This table holds gap between filled and empty levels and maximum atomic spin moment for 9 point defects in crystals that contain oxygen. The values come from B3LYP calculations in VASP 6.6.1. Structure relaxation was done separately, with PBE.

```
crystal,crystal structure,defect,gap between filled and empty levels (eV),max. spin moment of an atom (μB)
AlGaIn2O6,P-6m2,"Cd-doped, cell of 30 atoms",0.00,0.123
MgZnW2O8,P2,"Ta-doped, cell of 24 atoms",0.00,0.150
CdSnO3,R32,"Al-doped, cell of 30 atoms",0.00,0.170
TiO2,C222_1,"H-doped, cell of 36 atoms",0.92,0.196
Ba2LaSbO6,R-3,"P-doped, cell of 40 atoms",1.92,0.343
LiAlO2,P4_12_12,6.25% N,3.20,0.558
Sn3PbO8,Cmmm,"Sn vacancy (site 2 of 2), cell of 23 atoms",0.00,0.563
ZrHfO4,P-4m2,"Hf vacancy, cell of 23 atoms",2.20,0.682
SnSiO4,Cmmm,"Nb-doped, cell of 24 atoms",2.03,0.774
```

The maximum atomic spin moment ranges from 0.123 μB for Cd-doped AlGaIn2O6 to 0.774 μB for Nb-doped SnSiO4. The maximum atomic spin moment tends to be larger where the gap between filled and empty levels is larger.

Compare H-doped TiO2 and the Sn vacancy in Sn3PbO8: the gap between filled and empty levels is 0.92 eV against 0.00 eV, the maximum atomic spin moment 0.196 μB against 0.563 μB, so H-doped TiO2 combines a larger gap between filled and empty levels with a maximum atomic spin moment that is smaller. The tendency also fails for LiAlO2 with 6.25% N and Nb-doped SnSiO4. Although the gap between filled and empty levels of LiAlO2 with 6.25% N is larger (3.20 eV against 2.03 eV), its maximum atomic spin moment is smaller (0.558 μB against 0.774 μB for Nb-doped SnSiO4).